# Calculated lattice parameter b, volume per atom and density for crystals of space group Pm that contain nitrogen

So what's in the table: 13 crystals of space group Pm that contain nitrogen, with lattice parameter b, volume per atom and density for each, worked out using PET-OMat-S+D3(BJ) in UPET 0.3.1.

```
crystal     b (Å)  volume per atom (Å³)  density (g/cm³)
AlIn3AsN3    3.67                  17.0             5.97
GeSn5N8      3.38                  15.6             5.90
Y3Al3In2N8   3.47                  14.0             5.11
AlGa3In4N8   3.35                  13.4             6.25
Ta3Al3N8     3.33                  13.2             6.62
Si3GeSn2N8   3.09                  12.5             4.80
Si2Ge3SnN8   3.08                  12.4             4.84
SiGe5N8      3.06                  12.1             4.92
ZrSi4GeN8    3.01                  11.8             3.90
V3Al3N8      3.19                  11.7             3.50
GeSn2C3N8    2.89                  10.0             5.45
B3As3N8      2.80                   9.8             4.47
Al3BN4       2.99                   9.2             3.32
```

Of all the crystals listed, AlIn3AsN3 comes out with the largest lattice parameter b, 3.67 Å, while B3As3N8 has the smallest, 2.80 Å. In most cases, a crystal with a larger volume per atom also has a larger lattice parameter b. One exception is Si2Ge3SnN8 against V3Al3N8: Si2Ge3SnN8 has the larger volume per atom (12.4 Å³ versus 11.7 Å³), but its lattice parameter b is smaller, 3.08 Å versus 3.19 Å. If you split off the 3 crystals that contain indium, their average lattice parameter b is 3.50 Å, compared with 3.08 Å for the others.

These calculations don't show which of the crystals can be made. A few of them are known only on paper.